### Films with (100) faces, with calculated electron affinity, band gap and ionisation energy

Each row of the table is one of 10 films with (100) faces, and the columns give its electron affinity, band gap and ionisation energy. The numbers were calculated in CP2K with LDA. The structures used here are not relaxed with the same method. They were relaxed earlier with r2SCAN.

| crystal | crystal structure | film | electron affinity (eV) | band gap (eV) | ionisation energy (eV) |
|---|---|---|---|---|---|
| AlInP2(100) | P-4m2 | 10.0 Å | 4.571 | 0.88 | 5.453 |
| MnSeO3(100) | Pnma | 12.0 Å | 4.570 | 0.93 | 5.497 |
| Si3Sn(100) | P2/m | 17.1 Å, H-capped | 4.037 | 0.37 | 4.407 |
| ZnCdHgTe3(100) | Imm2 | 6.7 Å | 4.010 | 1.21 | 5.218 |
| GaAlN2(100) | Pca2_1 | 8.2 Å | 3.800 | 2.12 | 5.920 |
| Ga2In3P5(100) | C2 | 13.5 Å | 3.676 | 1.07 | 4.742 |
| YSc2InN4(100) | I4/mmm | 7.0 Å | 3.152 | 0.96 | 4.111 |
| SiSn(100) | Imm2 | 4.2 Å, H-capped | 3.144 | 1.84 | 4.988 |
| Al2O3(100) | C2/m | 22.9 Å | 2.668 | 4.36 | 7.032 |
| KHF2(100) | I4/mcm | 11.2 Å | 1.717 | 6.83 | 8.552 |

Across the table, a larger band gap tends to go with a smaller electron affinity. Compare ZnCdHgTe3(100) with YSc2InN4(100). Although ZnCdHgTe3(100) has the larger band gap (1.21 eV, against 0.96 eV), its electron affinity of 4.010 eV is larger than the 3.152 eV of YSc2InN4(100). AlInP2(100) has the largest electron affinity in the table, at 4.571 eV. The smallest electron affinity belongs to KHF2(100), at 1.717 eV.